Computed maximum zone-centre phonon frequency without LO shift, minimum optical phonon frequency, density of states near the Fermi level and formation energy in crystals that contain silicon

The table lists 6 crystals that contain silicon with their maximum zone-centre phonon frequency without LO shift, minimum optical phonon frequency, density of states near the Fermi level and formation energy, all calculated with r2SCAN in the unnamed code.

| crystal | structure | max. phonon at Γ, no LO shift (cm⁻¹) | min. optical phonon at Γ (cm⁻¹) | DOS within 0.2 eV of the Fermi level (states/eV per atom) | formation energy (eV/atom) |
|---|---|---|---|---|---|
| SiGe2Pb3 | P3m1 | 290.4 | 29.5 | 0.1 | 0.287 |
| TaSiC2 | P-4m2 | 727.6 | 200.1 | 0.5 | 0.115 |
| SiGe2Sn3 | P3m1 | 339.2 | 44.4 | 0.0 | 0.071 |
| SiSnP2 | I-42d | 482.2 | 60.4 | 0.1 | 0.055 |
| CuSiP2 | I-42d | 465.9 | 108.6 | 0.5 | -0.175 |
| BaPtSi3 | I4mm | 349.5 | 117.6 | 0.3 | -0.644 |

In most cases a crystal whose maximum zone-centre phonon frequency without LO shift is higher than another's also has a minimum optical phonon frequency that is higher. One case against the tendency: SiSnP2 has a maximum zone-centre phonon frequency without LO shift of 482.2 cm⁻¹ and BaPtSi3 one of 349.5 cm⁻¹, but the minimum optical phonon frequency of SiSnP2 (60.4 cm⁻¹) is lower than that of BaPtSi3 (117.6 cm⁻¹). No crystal here has a maximum zone-centre phonon frequency without LO shift above that of TaSiC2, which is 727.6 cm⁻¹, and none has one below that of SiGe2Pb3, which is 290.4 cm⁻¹.